The table below lists the electron affinity, ionisation energy and band gap of 7 single layers, as calculated with PBE+D2 in Quantum ESPRESSO 7.5. The crystal structures had been relaxed with rev-vdW-DF2 before these calculations.

```
crystal,electron affinity (eV),ionisation energy (eV),band gap (eV)
CrCl3,4.8,6.6,1.793
NiCl2,5.4,6.5,1.065
CdSnP2S6,3.8,5.7,1.913
GeSnPCl,4.5,5.6,1.108
MoSe2,3.8,5.3,1.512
InB2N3,2.0,5.2,3.216
MoTe2,3.7,4.9,1.132
```

NiCl2 is found to have the largest electron affinity in the table (5.4 eV), while InB2N3 has the smallest (2.0 eV). As a rule, the crystals with the larger electron affinity are also those with the higher ionisation energy. This does not hold for NiCl2 and CrCl3. The electron affinity of NiCl2 is larger (5.4 eV against 4.8 eV), but its ionisation energy is lower (6.5 eV against 6.6 eV). The mean electron affinity is 4.9 eV among the 3 crystals that contain chlorine and 3.3 eV among those that do not.